Using VASP with PBE, we obtained the change in volume per atom and distance to the site's neighbours of 15 point defects in crystals that contain arsenic, listed in the table below.

| crystal | crystal structure | defect | change in volume (%) | mean distance to neighbours (Å) |
|---|---|---|---|---|
| Ag3AsS3 | R3c | 16.7% Si | -0.5 | 2.1534 |
| Al3AsPN | P3m1 | Ge-doped, cell of 48 atoms | 0.2 | 2.4706 |
| CdPd5As | P4/mmm | Pb-doped, cell of 28 atoms | 2.8 | 2.6751 |
| In4AsN3 | P-43m | Sn-doped, cell of 32 atoms | 4.7 | 2.8711 |
| In3AsP2 | P3m1 | Cd-doped, cell of 24 atoms | -0.6 | 2.6223 |
| AlGa2InAs4 | R3m | N-doped, cell of 32 atoms | -3.6 | 2.1384 |
| GaInAs2 | R3m | Si-doped, +0.8% biaxial strain in the (0001) plane, cell of 28 atoms | -0.1 | 2.4722 |
| PtAs2 | Pa-3 | Rh-doped, cell of 24 atoms | -0.4 | 2.4840 |
| Ga5As4P | I-4 | Sn-doped, cell of 30 atoms | 2.9 | 2.6376 |
| Li4Zn4As3P | P-43m | 6.25% Ga | 1.1 | 2.6317 |
| Ga4AsP3 | P3m1 | Ge-doped, cell of 32 atoms | 0.0 | 2.4424 |
| Nb6AsP5 | C2 | 16.7% Ti | -0.4 | 2.5428 |
| InAs | zinc blende | 12.5% Si | -2.1 | 2.5069 |
| In2AsP | P3m1 | 11.1% Ge | 0.5 | 2.6266 |
| AlTlAsP | Pmm2 | Se-doped, cell of 32 atoms | 1.8 | 2.7221 |

The distance to the site's neighbours and the change in volume per atom tend to move together. Where the distance to the site's neighbours is larger, the change in volume per atom is mostly larger too. Compare Cd-doped In3AsP2 and Ge-doped Al3AsPN: the distance to the site's neighbours is 2.6223 Å for Cd-doped In3AsP2 and 2.4706 Å for Ge-doped Al3AsPN, while the change in volume per atom is -0.6 % and 0.2 %. Against the tendency, the change in volume per atom of Cd-doped In3AsP2 is smaller. Likewise, InAs with 12.5% Si has a larger distance to the site's neighbours than Ge-doped Ga4AsP3 (2.5069 Å against 2.4424 Å), and still its change in volume per atom is smaller: -2.1 % for InAs with 12.5% Si, 0.0 % for Ge-doped Ga4AsP3. Cd-doped In3AsP2 and Sn-doped Ga5As4P nearly match in distance to the site's neighbours (2.6223 Å and 2.6376 Å). In change in volume per atom they are clearly apart, with -0.6 % for Cd-doped In3AsP2 and 2.9 % for Sn-doped Ga5As4P.